The following values of the density and maximum zone-centre phonon frequency without LO shift refer to 17 crystals of space group Cmcm and were obtained from r2SCAN calculations performed with the unnamed code.

| crystal | density (g/cm³) | max. phonon at Γ, no LO shift (cm⁻¹) |
|---|---|---|
| ThAl | 7.999 | 344 |
| NbB | 7.542 | 604 |
| CdSeO4 | 4.935 | 933 |
| ZrSn2 | 7.870 | 195 |
| Zr3N2O3 | 5.064 | 708 |
| Hf3N2O3 | 9.099 | 733 |
| BaCdSO | 5.676 | 563 |
| ThCuAgS3 | 6.500 | 302 |
| BaSe3 | 4.529 | 275 |
| Au2GeP2 | 8.831 | 564 |
| InCl | 4.227 | 134 |
| CrB | 6.352 | 836 |
| ZrGe2 | 7.173 | 250 |
| Na2WO4 | 4.652 | 955 |
| VGa | 7.200 | 319 |
| ZrPb2 | 11.017 | 154 |
| VB | 5.718 | 791 |

The values of the density and of the maximum zone-centre phonon frequency without LO shift appear largely unrelated in the present selection. Separating the 5 crystals that contain oxygen from the others gives mean maximum zone-centre phonon frequency without LO shift values of 778 cm⁻¹ and 397 cm⁻¹ respectively. With 955 cm⁻¹, Na2WO4 shows the highest maximum zone-centre phonon frequency without LO shift of the set, while InCl, with 134 cm⁻¹, shows the lowest.